# Point defects in crystals that contain molybdenum: distance to the site's neighbours and change in volume per atom

The table below lists the distance to the site's neighbours and change in volume per atom of 12 point defects in crystals that contain molybdenum, all calculated with PET-MAD-S 1.6 in UPET 0.3.1.

```
crystal    crystal structure                      defect  mean distance to neighbours (Å)  change in volume (%)
Ta2Mo3C5               P-6m2                       20% O                            2.275                   0.1
WMo2                  I4/mmm  Ta-doped, cell of 27 atoms                            2.766                   0.4
Ta2AlMoN2               P4mm   O-doped, cell of 24 atoms                            2.259                   0.7
AlMoB                   Cmcm  Sn-doped, cell of 30 atoms                            2.473                   1.9
WMoSb2P2                  Cm                    8.33% Te                            2.710                   0.2
MoSi2C3                 P3m1   P-doped, cell of 48 atoms                            2.302                   1.8
TaMo5                   Cmmm                      10% Pb                            2.829                   3.5
TiMoCN                  P3m1   F-doped, cell of 32 atoms                            2.316                   0.6
La2TiMoN4              P-6m2   S-doped, cell of 32 atoms                            2.546                   3.3
Nb5MoN6                P-6m2                       5% Bi                            2.392                   2.0
TaWMoP3                 Amm2                     6.67% C                            2.349                  -1.9
MoB4                    Immm  Zn-doped, cell of 25 atoms                            2.129                   4.2
```

The largest distance to the site's neighbours in this table is that of TaMo5 with 10% Pb, 2.829 Å, while the smallest is that of Zn-doped MoB4, 2.129 Å. There is no clear link between the distance to the site's neighbours and the change in volume per atom among these crystals. Among the crystals in the table, 3 contain tungsten. Their mean distance to the site's neighbours is 2.608 Å, whereas the mean for the others is 2.391 Å.